### Point defects in crystals that contain titanium: maximum gap near the Fermi level, distance to the site's neighbours and change in volume per atom

9 point defects in crystals that contain titanium are listed below with their maximum gap near the Fermi level, distance to the site's neighbours and change in volume per atom. All values were calculated with PBEsol in the unnamed code.

```
crystal,crystal structure,defect,max. gap near the Fermi level (eV),mean distance to neighbours (Å),change in volume (%)
MgTiNi2Sb2,I-42d,25% Te,0.369,2.81,0.439
ZrTi3O8,P2,"P-doped, cell of 24 atoms",0.874,2.20,5.156
HfTiCo2Sb2,R3m,14.3% Sc,1.108,2.63,0.742
Ba3HfTi2O9,Cmm2,"P-doped, cell of 30 atoms",1.255,2.49,8.520
HfTi2VO8,P2,"Sb-doped, cell of 48 atoms",1.860,2.01,-0.081
SrTiO3,P4/mmm,"F-doped, +1.5% biaxial strain in the (001) plane, cell of 30 atoms",1.969,2.08,0.796
CaTiGeO5,C2/c,"Cl-doped, cell of 32 atoms",2.760,2.18,2.802
Zr3TiO8,P-43m,3.12% N,2.870,1.87,0.323
ZrTiO4,C2/m,"Nb-doped, cell of 36 atoms",3.390,1.97,1.264
```

Where the distance to the site's neighbours is larger, the maximum gap near the Fermi level is usually smaller. One case against the trend: for Cl-doped CaTiGeO5 the distance to the site's neighbours is 2.18 Å and the maximum gap near the Fermi level is 2.760 eV, for Sb-doped HfTi2VO8 the distance to the site's neighbours is 2.01 Å and the maximum gap near the Fermi level is 1.860 eV. The larger distance to the site's neighbours here comes with the larger maximum gap near the Fermi level. The distance to the site's neighbours of P-doped ZrTi3O8 and of Cl-doped CaTiGeO5 is almost equal, 2.20 Å against 2.18 Å. The maximum gap near the Fermi level is not: 0.874 eV against 2.760 eV.